For 10 films that contain selenium I computed the electron affinity and band gap with HSE06. The calculations were carried out in VASP 6.6.1, and the table summarizes the results. I took the crystal structures from earlier relaxations performed with r2SCAN.

<table>
<tr><th>crystal</th><th>crystal structure</th><th>film</th><th>electron affinity (eV)</th><th>band gap (eV)</th></tr>
<tr><td>Cd3Se2S(001)</td><td>Immm</td><td>17.7 Å</td><td>5.2</td><td>0.225</td></tr>
<tr><td>LaCuSeO(100)</td><td>P4/nmm</td><td>4.0 Å</td><td>2.5</td><td>2.082</td></tr>
<tr><td>Cu2SiSe3(010)</td><td>Cc</td><td>11.6 Å</td><td>4.7</td><td>1.138</td></tr>
<tr><td>Ge2TeSe(010)</td><td>Cm</td><td>6.1 Å</td><td>4.2</td><td>1.187</td></tr>
<tr><td>Zn4SeS3(11-20)</td><td>P3m1</td><td>7.7 Å</td><td>3.1</td><td>3.656</td></tr>
<tr><td>PbSe(001)</td><td>rock salt</td><td>9.4 Å</td><td>3.5</td><td>1.299</td></tr>
<tr><td>FeAsSe(010)</td><td>P2_1/c</td><td>8.7 Å</td><td>4.4</td><td>0.261</td></tr>
<tr><td>CdSe(10-10)</td><td>wurtzite</td><td>7.6 Å</td><td>4.1</td><td>2.212</td></tr>
<tr><td>Zn5Te4Se(010)</td><td>Cm</td><td>4.2 Å</td><td>2.7</td><td>3.300</td></tr>
<tr><td>Pb4Te2SeS(010)</td><td>C2/m</td><td>11.0 Å</td><td>4.1</td><td>0.671</td></tr>
</table>

As a rule, though not without exception, a crystal with a larger band gap has a smaller electron affinity here. This does not hold for Zn4SeS3(11-20) and LaCuSeO(100). Although Zn4SeS3(11-20) has the larger band gap (3.656 eV against 2.082 eV), its electron affinity (3.1 eV) is larger than that of LaCuSeO(100) (2.5 eV). The calculated band gap is smallest for Cd3Se2S(001), with 0.225 eV, and largest for Zn4SeS3(11-20), with 3.656 eV.